Here we list density and mean nearest-neighbour distance for 17 crystals that contain arsenic. The calculations used PBE and were run in CP2K 2026.2.

```
crystal       structure  density (g/cm³)  mean nearest-neighbour distance (Å)
Y2AlAs3           P-6m2              5.1                                 2.84
BiAs           wurtzite              6.6                                 2.81
Tl3AsSe3            R3m              6.9                                 2.76
Ca2Sc2As2C        P-6m2              3.4                                 2.60
TiAlPdAs         Pmn2_1              6.2                                 2.56
Ga4Sb2AsP          P3m1              5.0                                 2.53
Ga2In3As2P3        Imm2              4.7                                 2.52
Al8Sb4AsP3        I-4m2              3.5                                 2.50
HfRh3Ir3As4        Amm2             13.0                                 2.48
Ga4SbAs2P         I-42m              4.9                                 2.47
CoAgSi2As2          R3m              6.0                                 2.45
GaCuAsCl     I2_12_12_1              4.3                                 2.42
In3As2N            Imm2              5.7                                 2.37
Cu3AsP             Cmme              5.8                                 2.35
Ga3InAs2N2           Pm              5.6                                 2.14
AlGa3As2N2         P3m1              4.9                                 2.10
AlB3As2P2           R3m              3.8                                 2.06
```

Among these crystals, the density of HfRh3Ir3As4 is highest, at 13.0 g/cm³. The density of Ca2Sc2As2C is lowest, at 3.4 g/cm³. Knowing the mean nearest-neighbour distance of a crystal here does not help predict its density. Compare HfRh3Ir3As4 (mean nearest-neighbour distance 2.48 Å, density 13.0 g/cm³) with CoAgSi2As2 (mean nearest-neighbour distance 2.45 Å, density 6.0 g/cm³). The mean nearest-neighbour distance is close, the density is clearly different.

Some of these crystals exist only on paper. The calculations do not show which ones can be made.